This table covers 11 crystals of three elements. It shows minimum direct gaps. These were computed with LDA, using VASP. Geometry: relaxed with PBEsol before the calculations shown here. Mean atomic mass comes from the formula alone. No calculation is needed.

```
crystal          structure  mean atomic mass (u)  minimum direct gap (eV)
CsCaF3    cubic perovskite                    46                    6.976
PbClF               P4/nmm                    87                    3.229
Cs5Br4Cl              I4/m                   102                    4.112
Ta2Sn2O7             Fd-3m                    65                    1.577
WMoO6                 P4cc                    47                    0.740
LuGaO3                  R3                    59                    3.349
Hf3TiS8              I-42m                    70                    0.568
Y2TeO2              I4/mmm                    67                    2.190
ZrHf3O8              P-4m2                    63                    4.256
Ce3SnO8               C2/m                    56                    1.693
Lu4Y2O9                 R3                    68                    4.083
```

CsCaF3 has the largest minimum direct gap, at 6.976 eV. Hf3TiS8 has the smallest, at 0.568 eV. Mean atomic mass does not tell us much about minimum direct gap here. There is no clear pattern.